**Calculated formation energy, mean nearest-neighbour distance and density of crystals that contain titanium**

We calculate formation energy, mean nearest-neighbour distance and density for 16 crystals that contain titanium with rev-vdW-DF2, using VASP, and list them below. The calculations do not produce the mean atomic mass. The formula determines it.

| crystal | structure | formation energy (eV/atom) | mean nearest-neighbour distance (Å) | density (g/cm³) | mean atomic mass (u) |
|---|---|---|---|---|---|
| TiPtTe4 | P2/m | −0.448 | 2.7363 | 7.82 | 125.6 |
| TiSe3 | P2_1/m | −0.861 | 2.4997 | 5.54 | 71.2 |
| TiFeCl6 | R3 | −1.391 | 2.3710 | 2.91 | 39.6 |
| TiNiP2Se6 | C2 | −0.343 | 2.2793 | 4.71 | 64.2 |
| Hf2TiTe6 | C2/m | −0.777 | 2.8287 | 7.51 | 130.0 |
| TiMoTe4 | Pmn2_1 | −0.397 | 2.7446 | 7.10 | 109.0 |
| Ti2Sn2Se7S | P3m1 | −0.738 | 2.6271 | 5.35 | 76.5 |
| TiPtSe4 | P2_1/m | −0.725 | 2.5350 | 7.08 | 93.1 |
| ZrTiSe4 | P-3m1 | −1.239 | 2.6292 | 5.44 | 75.8 |
| TiPd4Te6Se4 | P3m1 | −0.371 | 2.6555 | 7.38 | 103.7 |
| TiCl3 | P-31m | −1.789 | 2.4129 | 2.87 | 38.6 |
| TiZn2GeO6 | R3 | −2.128 | 1.9115 | 5.74 | 34.7 |
| ZrHfTi2Te8 | P2/m | −0.779 | 2.8073 | 6.82 | 115.5 |
| TiPbC2 | P3m1 | 0.634 | 2.0271 | 6.78 | 69.8 |
| Ti2W2Te7Se | P3m1 | −0.355 | 2.7281 | 7.78 | 119.6 |
| TiSiSe2 | Pmm2 | −0.465 | 2.6019 | 4.81 | 58.5 |

A higher mean atomic mass mostly goes with a larger mean nearest-neighbour distance. Compare TiPbC2 with TiCl3: the mean atomic mass of TiPbC2 is higher at 69.8 u (against 38.6 u), but its mean nearest-neighbour distance of 2.0271 Å is smaller than the 2.4129 Å of TiCl3. At the top in mean nearest-neighbour distance stands Hf2TiTe6 with 2.8287 Å, at the bottom TiZn2GeO6 with 1.9115 Å. Whether every crystal listed can be made remains open, since calculations of this kind do not show it. Some exist only on paper.